### C-axis phonon-limited resistivity at 300 K and lattice parameter c calculated for crystals of the WC type

Calculated values of c-axis phonon-limited resistivity at 300 K and lattice parameter c are given below for 15 crystals of the WC type. All were obtained with PBEsol using the unnamed code.

```
crystal  c-axis phonon-limited resistivity at 300 K (μΩ cm)  c (Å)
AlRu                                                      3   3.88
CuRu                                                     18   4.30
WSi                                                       9   3.51
VSe                                                      13   3.22
AlNi                                                      3   3.78
IrRu                                                      8   4.32
WC                                                       11   2.83
MoGe                                                      9   3.57
RhRu                                                     10   4.28
LiAg                                                      8   4.41
YTe                                                      63   4.00
ZnPt                                                      4   4.10
PtIr                                                     17   4.49
CdPd                                                      4   4.40
WGe                                                       7   3.58
```

Along WC 11 μΩ cm, WSi 9 μΩ cm, WGe 7 μΩ cm, where only one element changes down a group of the periodic table, the c-axis phonon-limited resistivity at 300 K decreases steadily. No clear relation between the lattice parameter c and the c-axis phonon-limited resistivity at 300 K is apparent in this table.